Computed surface energy and net spin moment per atom across films with (001) faces that contain cobalt

Here we look at 9 films with (001) faces that contain cobalt. Their surface energy and net spin moment per atom were calculated in GPAW with PBEsol, and the table below shows the results.

```
crystal,crystal structure,film,surface energy (J/m²),net moment per atom (μB)
CoRuSi2(001),P2_1,13.7 Å,2.083,0.061
CoCu(001),Pmmn,10.0 Å,2.105,0.753
CoRuSiGe(001),P2_1,14.1 Å,2.135,0.210
Co3Cu2(001),C2/m,3.9 Å,2.367,1.016
Al2CoPt(001),P2_1,14.2 Å,2.396,0.084
Co(001),Fd-3m,5.9 Å,2.791,1.750
FeCo(001),Cmme,7.9 Å,2.890,2.180
Co2Ni2Cu(001),Immm,18.6 Å,2.935,0.912
FeCo4(001),C2/m,15.8 Å,2.956,1.818
```

On the whole, the net spin moment per atom rises along with the surface energy: where the surface energy is higher, the net spin moment per atom is usually larger too. Not every pair follows the trend. Compare Al2CoPt(001) and CoCu(001): the surface energy is 2.396 J/m² for Al2CoPt(001) and 2.105 J/m² for CoCu(001), while the net spin moment per atom is 0.084 μB and 0.753 μB, so here the net spin moment per atom is smaller for the crystal whose surface energy is higher. In surface energy, Co3Cu2(001) and Al2CoPt(001) hardly differ (2.367 J/m² against 2.396 J/m²). In net spin moment per atom, however, they do: 1.016 μB for Co3Cu2(001), 0.084 μB for Al2CoPt(001). The net spin moment per atom is largest for FeCo(001), at 2.180 μB, and smallest for CoRuSi2(001), at 0.061 μB.